Table of crystals of space group P4/nmm that contain arsenic with entropy at 298 K, elastic constant C11 and formation energy

We calculated the entropy at 298 K, elastic constant C11 and formation energy of 9 crystals of space group P4/nmm that contain arsenic. The method was PBEsol. The calculations ran in VASP.

| crystal | entropy at 298 K (J/(K·mol of atoms)) | C11 (GPa) | formation energy (eV/atom) |
|---|---|---|---|
| KCdAs | 43 | 70 | -0.41 |
| NaZnAs | 37 | 101 | -0.40 |
| BaZnAsF | 36 | 115 | -1.92 |
| YCuAs2 | 35 | 187 | -0.87 |
| NaMgAs | 34 | 79 | -0.62 |
| ScCuAs2 | 33 | 188 | -0.75 |
| NaFeAs | 29 | 123 | -0.30 |
| MoSiAs | 29 | 250 | -0.34 |
| TaSiAs | 26 | 297 | -0.59 |

As a rule, a higher elastic constant C11 goes with a lower entropy at 298 K in this table. An exception is BaZnAsF. Its elastic constant C11 of 115 GPa is higher than the 79 GPa of NaMgAs. Its entropy at 298 K of 36 J/(K·mol of atoms) is higher than the 34 J/(K·mol of atoms) of NaMgAs.